We tabulate the density of states near the Fermi level, work function, maximum atomic orbital moment and maximum atomic spin moment for 6 films with (0001) faces. Every entry was calculated. The method is PBEsol+SOC, and the program is VASP 6.6.1. The structures used here come from a relaxation with PBEsol.

| crystal | crystal structure | film | DOS within 0.2 eV of the Fermi level (states/eV per atom) | work function (eV) | max. orbital moment of an atom (μB) | max. spin moment of an atom (μB) |
|---|---|---|---|---|---|---|
| FeCoNi(0001) | – | 12 Å, Fe at the surface | 1.5 | 5.255 | 0.079 | 2.3 |
| CoNi2(0001) | P-3m1 | 12.0 Å | 1.3 | 5.014 | 0.074 | 1.7 |
| CoNiPt(0001) | – | 12 Å, Pt at the surface | 1.1 | 5.321 | 0.081 | 1.8 |
| Co(0001) | hcp | 6.0 Å | 1.1 | 5.138 | 0.082 | 1.6 |
| Co3Ir2(0001) | – | 10 Å, Ir at the surface | 1.1 | 5.473 | 0.070 | 1.6 |
| CoNiCu(0001) | – | 12 Å, Cu at the surface | 1.0 | 5.057 | 0.072 | 1.6 |

The maximum atomic spin moment mostly grows with the density of states near the Fermi level. A few crystals may break this pattern. Compare CoNi2(0001) with CoNiPt(0001). The density of states near the Fermi level is higher for CoNi2(0001), at 1.3 states/eV per atom against 1.1 states/eV per atom. The maximum atomic spin moment of CoNi2(0001), 1.7 μB, is nevertheless smaller than that of CoNiPt(0001), 1.8 μB.